Computed bulk modulus, Young's modulus and density of crystals of space group P-43m that contain selenium

Here is a table of 12 crystals of space group P-43m that contain selenium with their bulk modulus, Young's modulus and density, all calculated with PET-OMat-S in UPET.

| crystal | bulk modulus (GPa) | Young's modulus (GPa) | density (g/cm³) |
|---|---|---|---|
| Na7LiSe4 | 24.38 | 34 | 2.599 |
| Na3CaYSe4 | 33.70 | 26 | 3.019 |
| Na3SrYSe4 | 30.36 | 24 | 3.146 |
| Mg4TeSe3 | 41.57 | 38 | 3.336 |
| Rb4MoSe4 | 13.37 | 18 | 3.627 |
| Mg3Ag2Se4 | 47.22 | 32 | 4.306 |
| ZnBe3Se4 | 68.35 | 108 | 4.493 |
| ZnCd3Se4 | 46.10 | 47 | 5.284 |
| Cd4TeSe3 | 41.22 | 40 | 5.372 |
| Cd3HgSe4 | 43.52 | 39 | 5.880 |
| ZnHg3Se4 | 44.85 | 45 | 7.066 |
| Hg4TeSe3 | 40.15 | 40 | 7.494 |

The Young's modulus and the density broadly move together here. A higher Young's modulus usually means a higher density, though not in every case. An example that does not fit is Na7LiSe4 against Rb4MoSe4: 34 GPa against 18 GPa in Young's modulus, but 2.599 g/cm³ against 3.627 g/cm³ in density, so the density of Na7LiSe4 is lower. Another exception shows up when ZnBe3Se4 is compared with Hg4TeSe3. The Young's modulus of ZnBe3Se4 is higher, 108 GPa against 40 GPa, yet its density is lower: 4.493 g/cm³ for ZnBe3Se4 and 7.494 g/cm³ for Hg4TeSe3. Averaged over the 3 entries that contain mercury, the density is 6.813 g/cm³, compared with 3.909 g/cm³ for the remaining ones. The highest density in the table belongs to Hg4TeSe3 (7.494 g/cm³), and the lowest to Na7LiSe4 (2.599 g/cm³).